The following table gives the effective electron mass, layer spacing and energy above the bulk of 9 sheets that contain bismuth, as calculated in VASP 6.6.1 with PBE+D3(BJ).

| crystal | form | electron mass (mₑ) | layer spacing (Å) | energy above the bulk (J/m²) |
|---|---|---|---|---|
| Bi2Te3 | 2 layers | 0.08 | 10.17 | 0.46 |
| Bi2Sb4Te9 | 2 layers | 0.09 | 10.09 | 0.46 |
| Bi4Sb2Te6Se3 | 2 layers | 0.09 | 9.94 | 0.43 |
| Bi2TeSe2 | 2 layers | 0.10 | 9.69 | 0.43 |
| BiSb3Te2Se4 | 2 layers | 0.10 | 9.63 | 0.42 |
| Bi2Se3 | 2 layers | 0.10 | 9.51 | 0.41 |
| BiTeI | 3 layers | 0.43 | 6.87 | 0.34 |
| BiI3 | 2 layers | 0.35 | 6.92 | 0.21 |
| BiSbI6 | 2 layers | 0.35 | 6.94 | 0.21 |

Although BiTeI and BiI3 share almost the same layer spacing (6.87 Å against 6.92 Å), the energy above the bulk of BiTeI is 0.34 J/m² and that of BiI3 is 0.21 J/m². The layer spacing and the energy above the bulk mostly move in the same direction. A crystal with a larger layer spacing usually also has a higher energy above the bulk. Comparing BiSbI6 with BiTeI shows an exception. The layer spacing of BiSbI6 is larger (6.94 Å against 6.87 Å), while its energy above the bulk is lower (0.21 J/m² against 0.34 J/m²). Splitting the table by whether the crystals contain iodine gives 3 crystals with a mean energy above the bulk of 0.25 J/m², and a mean of 0.43 J/m² for the rest.